## Volume per atom, maximum atomic spin moment and minimum optical phonon frequency for a set of crystals of two elements

The volume per atom, maximum atomic spin moment and minimum optical phonon frequency in this table were calculated for 10 crystals of two elements with rev-vdW-DF2. The calculations were run in VASP 6.6.1. The mean atomic mass is taken from the formula of each crystal, not from the calculations.

```
crystal,volume per atom (Å³),max. spin moment of an atom (μB),min. optical phonon at Γ (cm⁻¹),mean atomic mass (u)
CoNi (P4/mmm),10.599,1.6,194.64,59
CoCl2 (CdI2 type),19.858,2.5,158.96,43
NiPd3 (Cu3Au type),13.986,0.8,146.57,94
NiBr2 (R-3m),23.265,1.3,102.91,73
FeBr2 (CdI2 type),24.214,3.5,91.94,72
NiI2 (CdI2 type),28.823,1.2,74.75,104
FeI2 (CdI2 type),30.396,3.4,68.01,103
MnI2 (CdI2 type),32.890,4.3,63.26,103
CuBr2 (CdI2 type),23.225,0.4,48.04,74
FeBr2 (rutile),24.292,3.5,-28.18,72
```

Taken as a whole, the table shows a tendency for the minimum optical phonon frequency to be lower in crystals whose volume per atom is larger. Not every pair follows the pattern. For NiI2 and CuBr2, the volumes per atom are 28.823 Å³ and 23.225 Å³, so NiI2 has the larger volume per atom, yet the minimum optical phonon frequencies are 74.75 cm⁻¹ and 48.04 cm⁻¹, and the minimum optical phonon frequency of NiI2 is the higher one. For the 3 crystals in the table that contain iron, the mean minimum optical phonon frequency comes to 43.92 cm⁻¹. The remaining crystals have a mean of 112.73 cm⁻¹.

The phonon frequencies are listed in the table below. Imaginary frequencies are written as negative numbers, and any of them means that the structure is not stable in this form.